## Change in volume per atom and distance to the site's neighbours of point defects in crystals that contain sulfur

For 15 point defects in crystals that contain sulfur, I computed the change in volume per atom and distance to the site's neighbours with the unnamed plane-wave code at the PBE+D3(BJ) level, and the results are collected in the following table.

| crystal | crystal structure | defect | change in volume (%) | mean distance to neighbours (Å) |
|---|---|---|---|---|
| Mo4SeS7 | P3m1 | In-doped, cell of 48 atoms | 1.2 | 2.6130 |
| ZnIn2S4 | P6_3mc | Ga-doped, cell of 42 atoms | 1.0 | 2.3255 |
| HfSeS | P-3m1 | I-doped, cell of 48 atoms | 0.6 | 2.9222 |
| Zr3Se4S2 | R3 | Br-doped, cell of 36 atoms | 0.5 | 2.8194 |
| GeSnS4 | I4_1/a | Al-doped, cell of 60 atoms | 0.2 | 2.2642 |
| W2SeS3 | P-3m1 | 4.17% As | 0.0 | 2.5353 |
| Mo4Te3Se2S3 | Cm | 8.33% I | -0.2 | 2.7874 |
| TaMo3Se2S6 | Pm | N-doped, cell of 24 atoms | -0.3 | 2.0014 |
| Al4TeSeS2 | P3m1 | Sn-doped, cell of 32 atoms | -0.3 | 2.7591 |
| NbWSeS3 | P3m1 | 25% As | -0.6 | 2.5631 |
| Hf2TeSe2S | P3m1 | 25% Br | -0.6 | 2.7634 |
| ZrHf2Se5S | P3m1 | Sc-doped, cell of 63 atoms | -0.7 | 2.6848 |
| GaIn3Se2S2 | P3m1 | P-doped, cell of 32 atoms | -0.8 | 2.5099 |
| Hf2SeS3 | P3m1 | P-doped, cell of 24 atoms | -1.3 | 2.5351 |
| SnSeS | P3m1 | P-doped, cell of 36 atoms | -1.5 | 2.6174 |

I find no clear connection between the distance to the site's neighbours and the change in volume per atom of these crystals.